### Poisson's ratio, transverse speed of sound, elastic constant C44 and elastic constant C11 of crystals that contain selenium

Here we have 9 crystals that contain selenium, and for each one the table lists the Poisson's ratio, transverse speed of sound, elastic constant C44 and elastic constant C11, all calculated with PBEsol in VASP.

| crystal | Poisson's ratio | transverse speed of sound (km/s) | C44 (GPa) | C11 (GPa) |
|---|---|---|---|---|
| CdSe (wurtzite) | 0.370 | 1.623 | 12.68 | 73 |
| SnPbTeSe (R3m) | 0.253 | 1.994 | 48.46 | 88 |
| BeCd3TeSe3 (P3m1) | 0.348 | 1.804 | 14.85 | 74 |
| Mg2Hg2SeS3 (P3m1) | 0.372 | 1.726 | 13.78 | 80 |
| NaYSe2 (R-3m) | 0.236 | 2.434 | 23.65 | 92 |
| Sn2SeS3 (R-3m) | 0.235 | 2.313 | 24.17 | 75 |
| Cd2HgSe3 (P3m1) | 0.371 | 1.510 | 12.76 | 77 |
| BaSe3 (P-42_1m) | 0.233 | 2.012 | 29.11 | 59 |
| GaCdAsSe (R3m) | 0.304 | 2.200 | 23.23 | 96 |

Of all the crystals here, Mg2Hg2SeS3 gives the highest Poisson's ratio, 0.372, and BaSe3 the lowest Poisson's ratio, 0.233. On the whole, Poisson's ratio and elastic constant C44 pull in opposite directions, in the sense that crystals whose Poisson's ratio is higher mostly have a lower elastic constant C44. One exception is SnPbTeSe against Sn2SeS3: SnPbTeSe has the higher Poisson's ratio (0.253 against 0.235), yet its elastic constant C44 is higher, 48.46 GPa against 24.17 GPa. Split the table into the 4 crystals that contain cadmium and the others, and the mean Poisson's ratio is 0.348 for the first group and 0.266 for the second.

So keep in mind that some of these crystals exist only on paper. Calculations of this kind cannot say whether all of them can be made.